## Minimum direct gaps, crystals that contain sulfur

17 crystals that contain sulfur. Columns: minimum direct gaps. Values calculated with PBEsol, run in Quantum ESPRESSO 7.5. Note on mean atomic mass: derived from the formula only.

| crystal | structure | mean atomic mass (u) | minimum direct gap (eV) |
|---|---|---|---|
| Hg3Pb2SeS4 | Imm2 | 122.34 | 0.508 |
| AgAuS | Cmcm | 112.30 | 0.337 |
| Ge4SnTe4S | R3m | 95.17 | 0.379 |
| Ag2S | Pn-3m | 82.60 | 1.637 |
| Zn3Cd2Se4S | R3m | 76.89 | 0.731 |
| AlCdSbS | R3m | 73.30 | 0.183 |
| ZnHgSnS4 | I-4 | 73.27 | 1.196 |
| LaTaS2O2 | R-3m | 69.33 | 0.669 |
| NbAg3S4 | P-43m | 68.09 | 1.985 |
| BaZrS3 | Pnma | 64.95 | 0.917 |
| AgAsS2 | R-3 | 61.73 | 1.193 |
| Na2SrPbS4 | I-42m | 58.63 | 1.715 |
| ScInS2 | R-3m | 55.97 | 1.107 |
| NaTaSO2 | P4/mmm | 53.60 | 1.395 |
| K3SbS4 | I-43m | 45.91 | 2.191 |
| Mg4Se3S | Pm | 45.77 | 2.664 |
| MgS | P4_2/mnm | 28.18 | 3.285 |

In most rows a higher mean atomic mass goes with a smaller minimum direct gap. Ag2S vs BaZrS3: the mean atomic mass of Ag2S is higher (82.60 u vs 64.95 u), its minimum direct gap larger (1.637 eV vs 0.917 eV). Contrary to the trend. MgS has the largest minimum direct gap in the table, 3.285 eV. AlCdSbS has the smallest, 0.183 eV.

These calculations do not show whether all of these crystals can be made. Some exist only on paper.